Mean nearest-neighbour distance and surface energy across a set of films with (10-10) faces

What follows is a table of 9 films with (10-10) faces together with their mean nearest-neighbour distance and surface energy. The values are not measured but calculated, using MACE-MPA-0 as implemented in MACE 0.3.16.

| crystal | crystal structure | film | mean nearest-neighbour distance (Å) | surface energy (J/m²) |
|---|---|---|---|---|
| ZrVC2(10-10) | R-3m | 5.4 Å | 2.009 | 2.835 |
| MgAlAu2(10-10) | P6_3/mmc | 3.8 Å | 2.694 | 1.097 |
| Sc2InN3(10-10) | P-3m1 | 8.4 Å | 2.099 | 2.284 |
| RhB(10-10) | NiAs type | 11.6 Å | 2.066 | 2.619 |
| HfSiO4(10-10) | P6_3mc | 5.1 Å | 1.701 | 0.370 |
| Co2Cu(10-10) | P-3m1 | 8.5 Å | 2.412 | 2.209 |
| MoN(10-10) | NiAs type | 5.0 Å | 2.085 | 0.622 |
| Zr3VRu3Si2(10-10) | P-62m | 22.9 Å | 2.597 | 2.367 |
| IrRu(10-10) | P-3m1 | 9.4 Å | 2.644 | 2.778 |

The surface energy and the mean nearest-neighbour distance of these crystals do not appear to be related in any clear way. Among these crystals the surface energy is highest for ZrVC2(10-10), at 2.835 J/m², and lowest for HfSiO4(10-10), at 0.370 J/m².